The table lists the distance to the site's neighbours, substitution energy and change in volume per atom of 9 point defects in crystals that contain silicon. All values were calculated with PET-MAD-S 1.6+D3(BJ) in UPET 0.3.1.

| crystal | crystal structure | defect | mean distance to neighbours (Å) | substitution energy (eV) | change in volume (%) |
|---|---|---|---|---|---|
| HfTiSi2C4 | P3m1 | In-doped, cell of 32 atoms | 2.19 | 2.67 | 2.739 |
| Si5GeN8 | I-4 | Ga-doped, cell of 28 atoms | 1.89 | 2.85 | 1.946 |
| SiC | P6_3mc | B-doped, cell of 32 atoms | 1.91 | 2.11 | 1.400 |
| Si4SnC5 | P3m1 | B-doped, cell of 40 atoms | 1.95 | 1.89 | 1.145 |
| SiS2 | CdI2 type | Br-doped, cell of 54 atoms | 2.63 | 0.00 | 1.134 |
| Si3SnC4 | P3m1 | Ge-doped, cell of 32 atoms | 1.99 | 1.23 | 0.852 |
| InSiTe3 | P-31m | Sn-doped, cell of 30 atoms | 3.05 | 0.52 | 0.128 |
| Si5Ge2SnC4 | R3 | As-doped, cell of 24 atoms | 2.34 | -0.60 | -0.206 |
| Si5Ge3C2 | C2 | P-doped, cell of 30 atoms | 1.89 | 0.05 | -1.472 |

The change in volume per atom of In-doped HfTiSi2C4 is the largest in this set, at 2.739 %. At the other end, P-doped Si5Ge3C2 has a change in volume per atom of -1.472 %. Crystals with a larger change in volume per atom tend to have a higher substitution energy. The trend is not strict.

Br-doped SiS2 and Sn-doped InSiTe3 run against this trend. Br-doped SiS2 has the larger change in volume per atom (1.134 % against 0.128 %). Yet its substitution energy is lower, at 0.00 eV against 0.52 eV. B-doped Si4SnC5 and Br-doped SiS2 are almost equal in change in volume per atom. They are far apart in substitution energy: 1.89 eV against 0.00 eV. Their values of change in volume per atom are 1.145 % and 1.134 %. The mean change in volume per atom is 0.089 % for the 3 crystals that contain germanium. It is 1.233 % for all other crystals listed.